Electronic permittivity and band gap in a set of crystals that contain nitrogen

This table gathers calculated electronic permittivity and band gap for 13 crystals that contain nitrogen. The calculations were done in VASP with PBE.

| crystal | electronic relative permittivity | band gap (eV) |
|---|---|---|
| GeC2N4 (Pn-3m) | 2.4 | 4.4 |
| LiCNO (Cm) | 2.5 | 4.8 |
| SiGeC4N8 (P-43m) | 2.5 | 4.4 |
| KH2N (P2_1/m) | 2.6 | 2.1 |
| Ba2H3NO6 (P-62m) | 2.8 | 2.8 |
| AgNO3 (R-3c) | 3.6 | 1.7 |
| MgSc4ZnN4F4 (F-43m) | 4.8 | 1.8 |
| CaMg2N2 (P-3m1) | 5.8 | 2.0 |
| Sc2AlN3 (I-4m2) | 6.2 | 2.1 |
| GaInB2N4 (P-42m) | 6.5 | 1.8 |
| GaAlN2 (P4/mmm) | 6.6 | 1.0 |
| YGa3N4 (Pm) | 6.8 | 1.2 |
| YScAlInN4 (P2/m) | 8.5 | 1.5 |

The highest electronic permittivity belongs to YScAlInN4 (8.5). The lowest electronic permittivity belongs to GeC2N4 (2.4). Crystals with a higher electronic permittivity mostly have a smaller band gap. Sc2AlN3 and AgNO3 go against this. Although Sc2AlN3 has the higher electronic permittivity of the two, 6.2 against 3.6, its band gap is larger, 2.1 eV against 1.7 eV.

Not every crystal in this set is necessarily one that can be made. Calculations like these do not settle that question, and some of the entries exist only on paper.